# Results for crystals that contain silicon: bulk modulus, effective electron mass, Young's modulus and formation energy

Each row gives the calculated bulk modulus, effective electron mass, Young's modulus and formation energy for one of 11 crystals that contain silicon. The calculations used r2SCAN, run in the unnamed code.

```
crystal,structure,bulk modulus (GPa),electron mass (mₑ),Young's modulus (GPa),formation energy (eV/atom)
ScGaSi2O7,C2,179,0.781,203.6,-2.99
Si3SnO8,C2,13,0.721,46.4,-2.61
SiCO4,C222_1,62,0.545,153.2,-1.95
Si3GeO8,P2/m,296,0.490,494.7,-2.59
Si3SnO8,Immm,272,0.365,405.6,-2.50
Si2SnC3,Cmc2_1,196,0.339,369.3,0.02
SiGe2SnO8,Immm,240,0.287,331.1,-2.02
Zn2SiSnO6,R3,231,0.283,286.1,-2.01
Si13C,R3,106,0.272,186.1,0.05
Si5Sn3,P-43m,70,0.175,114.6,0.15
ZnSiSbAs,I2_12_12_1,65,0.092,100.0,-0.12
```

The bulk modulus and the Young's modulus broadly increase together across the table. Compare SiGe2SnO8 and Si2SnC3. The bulk modulus is higher for SiGe2SnO8 (240 GPa) than for Si2SnC3 (196 GPa), while the Young's modulus is lower for SiGe2SnO8 (331.1 GPa) than for Si2SnC3 (369.3 GPa). The bulk modulus ranges from 13 GPa for Si3SnO8 (C2) to 296 GPa for Si3GeO8.